This table holds 9 films with (10-10) faces. The surface energy, mean nearest-neighbour distance and ionisation energy shown for each were calculated with PBE in SIESTA.

| crystal | crystal structure | film | surface energy (J/m²) | mean nearest-neighbour distance (Å) | ionisation energy (eV) |
|---|---|---|---|---|---|
| Na2BrCl(10-10) | R-3m | 10.8 Å | 0.47 | 2.75 | 5.04 |
| GaN(10-10) | wurtzite | 8.4 Å | 1.62 | 1.90 | 5.54 |
| InP(10-10) | wurtzite | 7.3 Å | 0.53 | 2.54 | 5.10 |
| MgTe(10-10) | wurtzite | 15.8 Å | 0.32 | 2.80 | 5.80 |
| PbSnS2(10-10) | R-3m | 6.0 Å | 0.40 | 2.69 | 4.33 |
| ZnO(10-10) | wurtzite | 5.7 Å | 1.01 | 1.91 | 5.80 |
| AlP(10-10) | wurtzite | 6.7 Å | 0.82 | 2.33 | 5.59 |
| ZnTe(10-10) | wurtzite | 15.1 Å | 0.23 | 2.67 | 5.29 |
| YF3(10-10) | P-3m1 | 10.2 Å | 0.40 | 2.25 | 8.69 |

A larger mean nearest-neighbour distance tends to come with a lower surface energy here, although the pattern is not strict. Not every pair fits. The surface energy of Na2BrCl(10-10) is higher than that of ZnTe(10-10) (0.47 J/m² against 0.23 J/m²), although the mean nearest-neighbour distance of Na2BrCl(10-10) is larger (2.75 Å against 2.67 Å).